Below are the elastic constant C33, maximum zone-centre phonon frequency without LO shift and shear modulus of 20 crystals that contain hafnium. All values were calculated with PET-MAD-S 1.6 using UPET.

```
crystal     structure  C33 (GPa)  max. phonon at Γ, no LO shift (cm⁻¹)  shear modulus (GPa)
HfSi2Ge2C        P3m1      174.6                                   694                   37
Hf4NbN5        I4/mmm      473.7                                   572                  105
HfNb3N4         P-6m2      574.5                                   680                  182
ZrHf5N6         P-62m      512.4                                   635                  177
Zr4HfCN4          R3m      353.1                                   551                  142
ZrHfGe2S8        P422      180.7                                   405                   44
BaHfBiP           R3m      113.1                                   246                   37
Hf3W2C5         I-4m2      273.1                                   723                   67
HfTiH4           R-3m      192.7                                  1377                   27
HfTi2N3         P-3m1      400.6                                   557                  149
HfO2         P4_2/mnm      461.3                                   799                  109
HfV3N4           R-3m      386.5                                   618                  119
Hf3TaNb2C6      P-3m1      428.2                                   692                  173
ZrHfN2         P4/nmm      492.0                                   501                  133
ZrHfVN3          P3m1      395.3                                   579                  138
Zr2HfCN2         P3m1      366.0                                   566                  147
HfMoSiC           R3m      333.1                                   633                   92
HfTa2Nb2C5       R-3m      397.5                                   637                  158
HfTiCN           P3m1      508.9                                   727                  141
HfSiC2          P-4m2      200.2                                   749                   62
```

At the top end of the elastic constant C33 column is HfNb3N4 (574.5 GPa), and at the bottom end is BaHfBiP (113.1 GPa). On the whole, the elastic constant C33 follows the shear modulus upward, although some crystals may not fit the trend. A case that breaks the pattern is Zr2HfCN2 next to Hf4NbN5. Its shear modulus is higher, 147 GPa compared with 105 GPa, and still its elastic constant C33 is lower, 366.0 GPa compared with 473.7 GPa. Splitting the table, we find a mean elastic constant C33 of 446.3 GPa for the 10 crystals that contain nitrogen and 275.4 GPa for the others.